The table lists surface energy and mean nearest-neighbour distance for 16 films that contain germanium, calculated with MACE-MPA-0 in MACE.

| crystal | crystal structure | film | surface energy (J/m²) | mean nearest-neighbour distance (Å) |
|---|---|---|---|---|
| SiGeN2O(001) | P2_1 | 19.3 Å | 1.41 | 1.71 |
| HfGeO4(101) | I4_1/a | 4.4 Å | 0.95 | 1.82 |
| CdGeN2(11-20) | P3m1 | 8.2 Å | 0.67 | 1.94 |
| NiPdSiGe(100) | Pmn2_1 | 8.4 Å | 1.32 | 2.36 |
| FePtSiGe(100) | P2_1 | 4.7 Å | 0.98 | 2.37 |
| Co3Ge2(11-20) | P-6m2 | 5.8 Å | 1.43 | 2.38 |
| FeGe(10-10) | P6/mmm | 5.7 Å | 1.63 | 2.45 |
| LaFe2Ge2(100) | I4/mmm | 8.2 Å | 1.20 | 2.46 |
| GdFe2Ge2(100) | I4/mmm | 8.0 Å | 1.45 | 2.52 |
| TiTaSi3Ge(100) | C2 | 4.2 Å | 1.48 | 2.57 |
| MoGe2(100) | Pnma | 9.5 Å | 1.51 | 2.62 |
| TiGe2(010) | Fddd | 10.7 Å | 1.36 | 2.63 |
| LaRhGe3(100) | I4mm | 4.5 Å | 0.89 | 2.64 |
| GeBi2Te2S2(10-11) | R-3m | 10.6 Å | -0.06 | 2.65 |
| ZrGe(100) | Pnma | 14.0 Å | 1.87 | 2.68 |
| NbReGe4(100) | C2/m | 4.1 Å | 1.11 | 2.69 |

The highest surface energy belongs to ZrGe(100) (1.87 J/m²), the lowest to GeBi2Te2S2(10-11) (-0.06 J/m²). Sorting by surface energy leaves the mean nearest-neighbour distance without a clear pattern. Surface energy barely separates SiGeN2O(001) from Co3Ge2(11-20) (1.41 J/m², 1.43 J/m²). Mean nearest-neighbour distance does: 1.71 Å against 2.38 Å.